This table collects calculated formation energy, maximum zone-centre phonon frequency without LO shift and density for 7 crystals of space group R-3m that contain arsenic. The calculations used PBE and were carried out in VASP 6.6.1.

```
crystal   formation energy (eV/atom)  max. phonon at Γ, no LO shift (cm⁻¹)  density (g/cm³)
LiAsO2                        -1.221                                456.62              4.4
NaAsF4                        -2.189                                436.98              3.7
MgAl2As2                      -0.363                                409.76              3.5
Al2AsP                        -0.274                                317.37              3.8
CaGa2As2                      -0.639                                263.74              4.6
AgAsS2                        -0.033                                255.16              5.3
Cd2AsCl                       -0.354                                152.07              5.7
```

- LiAsO2 shows the highest maximum zone-centre phonon frequency without LO shift in the table (456.62 cm⁻¹). The lowest maximum zone-centre phonon frequency without LO shift belongs to Cd2AsCl (152.07 cm⁻¹).
- As a rule, the maximum zone-centre phonon frequency without LO shift falls as the density rises, although individual crystals deviate.
- The tendency does not hold for LiAsO2 and MgAl2As2. Although LiAsO2 has a higher density (4.4 g/cm³ against 3.5 g/cm³), its maximum zone-centre phonon frequency without LO shift is higher (456.62 cm⁻¹ against 409.76 cm⁻¹).